## Calculated density, band gap and density of states near the Fermi level of crystals of space group Immm that contain oxygen

The table lists the density, band gap and density of states near the Fermi level of 12 crystals of space group Immm that contain oxygen, calculated with PBE in VASP 6.6.1.

| crystal | density (g/cm³) | band gap (eV) | DOS within 0.2 eV of the Fermi level (states/eV per atom) |
|---|---|---|---|
| Sr2CuO3 | 5.31 | 0.00 | 0.12 |
| ZnSn2O3 | 6.04 | 0.00 | 0.13 |
| CuPb2O3 | 9.35 | 0.00 | 0.15 |
| Na2CuO2 | 3.47 | 0.00 | 0.15 |
| PdPb2O3 | 9.78 | 0.00 | 0.15 |
| Sr2PbO3 | 6.53 | 0.00 | 0.15 |
| FePb2O3 | 9.04 | 0.00 | 0.37 |
| Ca2Cu3O5 | 4.99 | 0.00 | 0.44 |
| Na2CrO2 | 3.10 | 0.00 | 0.57 |
| ZnCu2O3 | 6.79 | 0.00 | 0.62 |
| Zr2NbO6 | 6.27 | 0.00 | 0.66 |
| ZrNb2O6 | 6.45 | 0.00 | 1.01 |

Na2CrO2 sits at the bottom of the density range with 3.10 g/cm³, and PdPb2O3 at the top with 9.78 g/cm³. Compared across the table, density and density of states near the Fermi level follow no evident pattern. The density of Sr2PbO3 (6.53 g/cm³) is close to that of ZrNb2O6 (6.45 g/cm³), yet their density of states near the Fermi level values differ clearly (0.15 states/eV per atom and 1.01 states/eV per atom). For the 4 crystals that contain lead, the mean density comes to 8.67 g/cm³. The other crystals average 5.30 g/cm³. Volumes from PBE tend to be slightly above measured values, which makes the densities slightly too low.